### Crystals that contain nitrogen, with calculated Debye temperature, elastic constant C13 and elastic constant C33

This table lists the Debye temperature, elastic constant C13 and elastic constant C33 of 10 crystals that contain nitrogen. All values were calculated with AM05 in SIESTA 5.4.2.

| crystal | elastic Debye temperature (K) | C13 (GPa) | C33 (GPa) |
|---|---|---|---|
| WN2 (P6_3/mmc) | 684.56 | 219.60 | 1011 |
| MoN2 (P6_3/mmc) | 853.46 | 201.42 | 985 |
| NbN (I4_1md) | 824.47 | 158.15 | 660 |
| GaBN2 (P-4m2) | 940.72 | 171.69 | 498 |
| YAlN2 (R-3m) | 666.35 | 96.19 | 412 |
| GaN (wurtzite) | 607.90 | 88.21 | 370 |
| MgSnN2 (R3m) | 441.73 | 53.84 | 215 |
| YGaN2 (P-4m2) | 338.68 | 112.76 | 165 |
| Cd2NF (R-3m) | 288.81 | 70.55 | 119 |
| KLaBrN (R3m) | 247.90 | 19.92 | 70 |

The highest Debye temperature here is that of GaBN2, 940.72 K, and the lowest is that of KLaBrN, 247.90 K. Across the table, a higher Debye temperature tends to go with a higher elastic constant C33. GaBN2 and WN2 go against this tendency. GaBN2 has the higher Debye temperature of the two (940.72 K against 684.56 K), yet its elastic constant C33 (498 GPa) is lower than that of WN2 (1011 GPa).